### Computed density of states near the Fermi level and surface energy across films that contain aluminium

Below are 10 films that contain aluminium. For each, the table gives density of states near the Fermi level and surface energy, calculated with PBEsol in GPAW 26.7.0.

```
crystal            crystal structure    film  DOS within 0.2 eV of the Fermi level (states/eV per atom)  surface energy (J/m²)
MnAlFe2(110)                 Heusler   4.0 Å                                                        1.4                   2.63
AlGaRu2(110)                  P4/mmm   6.3 Å                                                        1.0                   2.23
MnAl2Fe(110)                  P4/mmm   4.0 Å                                                        0.7                   2.06
Al3Ir(010)                      C2/m   4.4 Å                                                        0.7                   1.81
Al2CoCu(110)                  P4/mmm   8.0 Å                                                        0.6                   1.79
AlCuAg(100)                     I4mm   4.7 Å                                                        0.3                   1.48
ScAl3(111)                Cu3Au type  11.8 Å                                                        0.5                   1.39
AlCu(11-20)                     R-3m   6.9 Å                                                        0.4                   1.30
AlCuTe2(11-20)                  R-3m   5.9 Å                                                        0.4                   0.64
Al2GaInTe3Se(010)               Immm  11.7 Å                                                        0.4                   0.29
```

Compare the two ends. MnAlFe2(110) shows the highest density of states near the Fermi level, 1.4 states/eV per atom. AlCuAg(100) shows the lowest density of states near the Fermi level, 0.3 states/eV per atom. Density of states near the Fermi level and surface energy tend to move together. Where the density of states near the Fermi level is higher, the surface energy is mostly higher. Not every crystal fits. AlCu(11-20) has a higher density of states near the Fermi level than AlCuAg(100) (0.4 states/eV per atom against 0.3 states/eV per atom), but a lower surface energy (1.30 J/m² against 1.48 J/m²).